Results for crystals of two elements: volume per atom, density of states near the Fermi level and Fermi velocity

This table lists the volume per atom, density of states near the Fermi level and Fermi velocity of 15 crystals of two elements, calculated with WC in SIESTA. Unlike the other columns, the mean atomic mass is simply worked out from each formula.

| crystal | structure | mean atomic mass (u) | volume per atom (Å³) | DOS within 0.2 eV of the Fermi level (states/eV per atom) | mean Fermi velocity (×10⁵ m/s) |
|---|---|---|---|---|---|
| AgPd3 | I4/mmm | 106.78 | 15.150 | 1.40 | 2.369 |
| VPt | CsCl type | 123.01 | 14.810 | 1.71 | 3.017 |
| HfAu2 | I4/mmm | 190.81 | 18.010 | 0.51 | 3.082 |
| TiIn | P4/mmm | 81.34 | 18.712 | 0.84 | 3.581 |
| NiSe | NiAs type | 68.83 | 15.220 | 0.67 | 3.991 |
| SiSn | R-3m | 73.40 | 27.141 | 0.24 | 4.372 |
| CoGe2 | I4/mmm | 68.06 | 14.072 | 0.62 | 4.682 |
| AlRh | CsCl type | 64.95 | 13.305 | 0.27 | 5.150 |
| LiAl | Fd-3m | 16.96 | 16.013 | 0.18 | 5.592 |
| MoB | Cmcm | 53.38 | 10.254 | 0.45 | 5.808 |
| SrSi2 | CdI2 type | 47.93 | 23.093 | 0.22 | 6.282 |
| NbMo3 | Cmmm | 95.19 | 15.982 | 0.51 | 7.201 |
| CuPt | R-3m | 129.31 | 13.471 | 0.41 | 7.652 |
| Si3C | R3m | 24.07 | 14.496 | 0.22 | 7.786 |
| Al2Ga | CdI2 type | 41.23 | 16.622 | 0.38 | 13.615 |

Crystals with a higher Fermi velocity tend to have a lower density of states near the Fermi level. Compare NbMo3 with SiSn. Although the Fermi velocity of NbMo3 is higher (7.201 ×10⁵ m/s against 4.372 ×10⁵ m/s), its density of states near the Fermi level is higher, at 0.51 states/eV per atom against 0.24 states/eV per atom. The mean Fermi velocity is 8.119 ×10⁵ m/s across the 3 crystals that contain aluminium, compared with 4.985 ×10⁵ m/s across the others. At 13.615 ×10⁵ m/s, the Fermi velocity of Al2Ga is the highest Fermi velocity here. The lowest Fermi velocity is that of AgPd3, at 2.369 ×10⁵ m/s.